## Calculated longitudinal speed of sound, bulk modulus and transverse speed of sound of crystals of four elements

Table contents: longitudinal speed of sound, bulk modulus and transverse speed of sound of 11 crystals of four elements, from MACE-MPA-0 calculations performed with MACE 0.3.16.

```
crystal            longitudinal speed of sound (km/s)  bulk modulus (GPa)  transverse speed of sound (km/s)
YTiAl2O6 (R3)                                     8.0                 184                              4.26
NbCoIrRu (Pmmm)                                   5.9                 280                              3.11
HfTaGe2O8 (C222)                                  5.5                 137                              2.81
YMn6GeSn5 (P-6m2)                                 4.4                  70                              2.78
Hf2SnPb3O9 (P3m1)                                 4.8                 130                              2.62
Si4Ge3Sn2C (Cm)                                   4.8                  68                              2.52
AlGa2SbN2 (Cm)                                    3.8                  43                              2.05
Zn2CdTe2S (Cm)                                    3.7                  45                              1.94
Ba2SrRuO6 (R-3)                                   4.5                  96                              1.61
InAgTeSe (Pc)                                     3.1                  37                              1.45
SrCaAg4O4 (C2)                                    2.8                  34                              1.19
```

Crystals with a higher bulk modulus tend to have a higher longitudinal speed of sound. Ba2SrRuO6 deviates from this trend: its bulk modulus (96 GPa) exceeds that of Si4Ge3Sn2C (68 GPa), yet its longitudinal speed of sound (4.5 km/s) is lower than that of Si4Ge3Sn2C (4.8 km/s). The bulk modulus ranges from 34 GPa for SrCaAg4O4 to 280 GPa for NbCoIrRu.

Whether each of these crystals can be made is not addressed by calculations of this kind, and some exist only in computation.